Table of maximum atomic spin moments for crystals that contain strontium

Calculations with LAK in VASP gave the maximum atomic spin moments of 9 crystals that contain strontium. The table shows the results. Before these calculations, the structures were relaxed with a different method, PBEsol. The formula alone gives the mean atomic mass. No calculation is needed for it.

\begin{tabular}{lrrr}
\hline
crystal & structure & max. spin moment of an atom (μB) & mean atomic mass (u) \\
\hline
BaSrZrRuO6 & F-43m & 1.50 & 51.3 \\
Sr2VO4 & I4/mmm & 0.99 & 41.5 \\
Sr2RuSnO6 & P4/mbm & 1.41 & 49.1 \\
SrEuVO4 & I4mm & 6.23 & 50.6 \\
SrTiFe2O6 & R32 & 4.11 & 34.3 \\
Sr2RuSnO6 & I4/m & 1.50 & 49.1 \\
SrLi9Co2 & P6/mmm & 1.97 & 22.3 \\
Sr2TiRuO6 & P4/mmm & 1.37 & 42.0 \\
Sr2CoCuO6 & P4/mmm & 2.39 & 39.4 \\
\hline
\end{tabular}

- The maximum atomic spin moment ranges from 0.99 μB for Sr2VO4 to 6.23 μB for SrEuVO4.
- We find no clear link between the maximum atomic spin moment and the mean atomic mass here.
- We can split the table in two. The 4 crystals that contain ruthenium average 1.45 μB in maximum atomic spin moment. The others average 3.14 μB.